## Computed net spin moment per atom and band gap of selected crystals that contain fluorine

Calculations with LAK in VASP provided the net spin moment per atom and band gap of the 10 crystals that contain fluorine in the table. The structures used in these calculations had previously been relaxed with r2SCAN. The column of mean atomic masses follows from the formulas and requires no calculation of the crystals.

```
crystal,structure,net moment per atom (μB),band gap (eV),mean atomic mass (u)
KNiF3,cubic perovskite,0.00,3.610,31
CsNiF3,cubic perovskite,0.00,3.413,50
NaNiF3,cubic perovskite,0.00,3.676,28
MnNF,Pmn2_1,0.00,0.606,29
FeSbO2F2,C2/c,0.00,1.174,41
K2IrF6,P-3m1,0.11,0.000,43
ZrCuF6,Fm-3m,0.12,0.000,34
LiCu2F6,P321,0.33,0.000,28
ZrCoF6,Fm-3m,0.38,0.000,33
VCuBr2F,P2/m,0.60,0.936,59
```

The mean net spin moment per atom is 0.35 μB over the 3 entries that contain copper and 0.07 μB over all other entries. For most pairs of crystals in the table, the one with the larger band gap has the smaller net spin moment per atom. Although the band gap of VCuBr2F (0.936 eV) is larger than that of K2IrF6 (0.000 eV), the net spin moment per atom of VCuBr2F (0.60 μB) is larger than that of K2IrF6 (0.11 μB).